**Maximum gap near the Fermi level and defect formation energy of point defects in crystals that contain phosphorus**

Below are calculated values of maximum gap near the Fermi level and defect formation energy for 16 point defects in crystals that contain phosphorus. The calculations used PBE in VASP 6.6.1.

```
crystal      crystal structure                                                                 defect  max. gap near the Fermi level (eV)  defect formation energy (eV)
Al2GaIn2P5                  Pm                             P vacancy (site 8 of 10), cell of 39 atoms                               0.441                         2.800
GaIn2B3P3N3               P31m                                       B interstitial, cell of 37 atoms                               0.242                         3.113
ZnGeP2                   I-42d                                     Ge-on-P antisite, cell of 32 atoms                               0.799                         1.244
CaGa2P2               P6_3/mmc                                       H interstitial, cell of 31 atoms                               0.226                         1.518
Ga2AsP                     R3m                                     P-on-As antisite, cell of 28 atoms                               0.779                        -0.178
Al2GaAs2P                 P3m1                                           Ga vacancy, cell of 23 atoms                               1.114                         3.343
Ti2AlNi2P                  R3m                            Ti vacancy (10-fold site), cell of 23 atoms                               0.259                         3.610
InP                zinc blende                                       P interstitial, cell of 33 atoms                               0.416                         3.108
GaInAsP                   C222  In vacancy, −2.4% biaxial strain in the (110) plane, cell of 31 atoms                               0.290                         2.991
Al2Ga3P5                   R3m                             Ga vacancy (site 1 of 3), cell of 29 atoms                               1.133                         4.318
InPS4                      I-4                                       S interstitial, cell of 31 atoms                               1.973                         1.008
AlGa2As2P                 Imm2                                    Ga-on-Al antisite, cell of 30 atoms                               0.979                         0.336
Al3GaAs2P2                  Pm                       P-on-Al antisite (site 3 of 3), cell of 32 atoms                               0.659                         2.774
Ca3PCl3                  Pm-3m                                            P vacancy, cell of 27 atoms                               1.042                         4.285
FePCl                   Pmn2_1                                      Fe interstitial, cell of 25 atoms                               0.282                         0.414
Al3GaP4                  P-43m                                     Al-on-P antisite, cell of 32 atoms                               0.340                         4.054
```

Knowing the maximum gap near the Fermi level of a crystal in this table says little about its defect formation energy. The defect formation energy is highest for the Ga vacancy in Al2Ga3P5, with 4.318 eV. It is lowest for the P-on-As antisite in Ga2AsP, with -0.178 eV. The defects are neutral. Their energies are for atoms exchanged with the pure elements.